**Values of elastic constant C33, Young's modulus and formation energy calculated for crystals that contain oxygen**

Below are the elastic constant C33, Young's modulus and formation energy of 13 crystals that contain oxygen, obtained from MACE-MPA-0 calculations in MACE.

| crystal | C33 (GPa) | Young's modulus (GPa) | formation energy (eV/atom) |
|---|---|---|---|
| LuY3O6 (R3) | 183.49 | 167 | -3.7053 |
| Ba3ZrHf2O9 (P-3m1) | 269.61 | 232 | -3.4782 |
| EuTi2PbO6 (P4/mmm) | 307.25 | 245 | -2.8778 |
| ScZn2Al3O8 (R-3m) | 370.01 | 223 | -2.8047 |
| LaTi2CuO6 (P4/mmm) | 326.65 | 152 | -2.7797 |
| Mg4SiGeO8 (P3m1) | 311.96 | 146 | -2.6668 |
| ZrZn2SiO6 (R3) | 212.29 | 229 | -2.4178 |
| Zr3Sn2Pb5O15 (R3m) | 168.19 | 104 | -2.1721 |
| TiAlRuBiO6 (R3) | 194.16 | 114 | -2.0467 |
| LaInTeO (R3m) | 77.60 | 52 | -1.8211 |
| Li2SnPbO4 (P-6m2) | 178.85 | 51 | -1.5804 |
| Ba3CaSb2O (P4/mmm) | 105.44 | 18 | -1.1905 |
| KZn4BiO3 (P-6m2) | 45.07 | 52 | -1.0015 |

The Young's modulus broadly decreases as the formation energy increases across the table. Compared with LuY3O6, EuTi2PbO6 has a higher formation energy (-2.8778 eV/atom against -3.7053 eV/atom) but a higher Young's modulus (245 GPa against 167 GPa), contrary to the trend. The formation energy ranges from -3.7053 eV/atom for LuY3O6 to -1.0015 eV/atom for KZn4BiO3.